**Mean nearest-neighbour distance and surface energy in a set of films that contain zirconium**

The mean nearest-neighbour distance and surface energy shown below were not measured but calculated, with PBEsol in VASP, for 14 films that contain zirconium.

```
crystal	crystal structure	film	mean nearest-neighbour distance (Å)	surface energy (J/m²)
Zr2Ir(101)	I4/mcm	6.4 Å	2.6534	2.00
ZrSi(110)	Cmcm	10.5 Å	2.5557	2.63
ZrHfAs4(100)	Pmn2_1	3.7 Å	2.5586	1.09
ZrHfSi2(110)	P4/mmm	10.6 Å	2.6274	1.18
Zr2HfN3(001)	Immm	19.3 Å	2.2155	2.83
ZrTi2N3(10-10)	P-3m1	5.3 Å	1.9450	2.98
ZrTa(010)	Cmmm	7.2 Å	2.8446	1.82
MgZrSb2(11-20)	R-3m	6.0 Å	2.8681	1.01
Zr2Al(11-20)	P6_3/mmc	4.9 Å	2.8714	1.80
BaZrS3(001)	Pnma	6.9 Å	2.5530	0.54
ZrN(001)	rock salt	4.6 Å	2.2199	1.65
ZrTiO4(100)	C2/m	12.2 Å	1.9022	0.90
Zr2Pd(100)	I4/mmm	8.3 Å	2.7925	2.11
ZrPtSi(001)	Pnma	3.8 Å	2.4711	2.33
```

The surface energy and the mean nearest-neighbour distance do not seem to follow each other in any clear way for the crystals listed. If we sort the table by surface energy, ZrTi2N3(10-10) comes out on top with 2.98 J/m², and BaZrS3(001) sits at the bottom with 0.54 J/m². Among the crystals listed, 3 contain nitrogen. Their surface energy averages 2.49 J/m², compared with 1.58 J/m² for the others.